Computed values of surface energy and work function for films with (001) faces

Calculations with PBE in GPAW 26.7.0 gave the surface energy and work function of 10 films with (001) faces, which are collected in this table.

| crystal | crystal structure | film | surface energy (J/m²) | work function (eV) |
|---|---|---|---|---|
| MnTe2(001) | Fd-3m | 5.5 Å | 0.326 | 4.9 |
| GaSb(001) | Pa-3 | 11.3 Å | 0.332 | 4.3 |
| PdPtTe2(001) | C2/m | 6.8 Å | 0.524 | 4.5 |
| RhSi(001) | P2_13 | 9.4 Å | 1.324 | 4.5 |
| CoNi4Si10(001) | C2/m | 8.1 Å | 1.433 | 5.0 |
| TaNb2CN2(001) | Immm | 14.2 Å | 1.675 | 3.4 |
| VPt2(001) | Immm | 16.9 Å | 2.197 | 5.2 |
| Co2Ir(001) | C2/c | 8.3 Å | 2.214 | 5.2 |
| Co2MoB4(001) | Immm | 6.2 Å | 2.396 | 5.0 |
| Ti2NbN3(001) | Immm | 4.6 Å | 2.536 | 3.3 |

The surface energy ranged from 0.326 J/m² for MnTe2(001) to 2.536 J/m² for Ti2NbN3(001). The surface energy and the work function appeared unrelated across the table. Of the crystals in the table, 3 contain cobalt. Their surface energy averaged 2.014 J/m², whereas the others averaged 1.273 J/m².